Calculations with PBE in VASP were made for 14 crystals of space group Pm, and the maximum atomic spin moment and degree of spin polarisation near the Fermi level obtained from them are listed below.

| crystal | max. spin moment of an atom (μB) | degree of spin polarisation (%) |
|---|---|---|
| MnFe4Pd3Pt2 | 3.7 | 52.54 |
| Mn3Ni3Sn2 | 3.3 | 3.34 |
| Mn3FeAs4 | 2.1 | 46.89 |
| Hf2Ta3MnSb2 | 2.0 | 15.23 |
| Mn3FeP4 | 1.6 | 52.20 |
| Hf2Ta3CrSb2 | 1.6 | 31.47 |
| CoAg2Sn | 1.5 | 58.70 |
| V2NiPt3Si2 | 1.0 | 5.45 |
| LaYTi2O6 | 0.7 | 97.92 |
| TaCo3Ir3Mo | 0.6 | 12.93 |
| Zn2CdCuO4 | 0.6 | 93.74 |
| ZnCd2CuO4 | 0.6 | 87.32 |
| CoNi2RuSi4 | 0.3 | 30.22 |
| Ta2NbV2CrC4 | 0.3 | 4.74 |

A similar degree of spin polarisation near the Fermi level did not mean a similar maximum atomic spin moment. The crystals MnFe4Pd3Pt2 and Mn3FeP4 had a degree of spin polarisation near the Fermi level of 52.54 % and 52.20 %, but a maximum atomic spin moment of 3.7 μB and 1.6 μB. The degree of spin polarisation near the Fermi level and the maximum atomic spin moment did not show any clear connection here. Crystals that contain manganese, of which there were 5, had a mean maximum atomic spin moment of 2.5 μB, compared with 0.8 μB for all others. It should be kept in mind that some of these crystals existed only on paper, and calculations of this kind did not establish whether each could be made.